Films that contain sodium and their calculated minimum direct gap and electron affinity

The minimum direct gap and electron affinity of 8 films that contain sodium were calculated with HSE06@PBE, using GPAW 26.7.0, and are collected in the table. Geometries were taken from a prior relaxation with PBEsol.

| crystal | crystal structure | film | minimum direct gap (eV) | electron affinity (eV) |
|---|---|---|---|---|
| NaCl(001) | rock salt | 11.2 Å | 6.37 | 1.4 |
| NaZnF3(001) | Pnma | 10.8 Å | 6.18 | 3.1 |
| Na2MgCl4(100) | Pbam | 13.7 Å | 5.25 | 2.5 |
| NaAgBrCl(11-20) | R3m | 4.1 Å | 3.99 | 2.9 |
| Na2Li2TeSe(11-20) | R3m | 4.7 Å | 3.16 | 1.8 |
| Na2O(111) | – | 13 Å, Na at the surface | 3.04 | 1.3 |
| NaLiY2Se4(010) | C2/m | 10.1 Å | 2.46 | 2.7 |
| NaSbTeSe(11-20) | R3m | 10.6 Å | 1.31 | 3.6 |

The table reveals no consistent connection between minimum direct gap and electron affinity.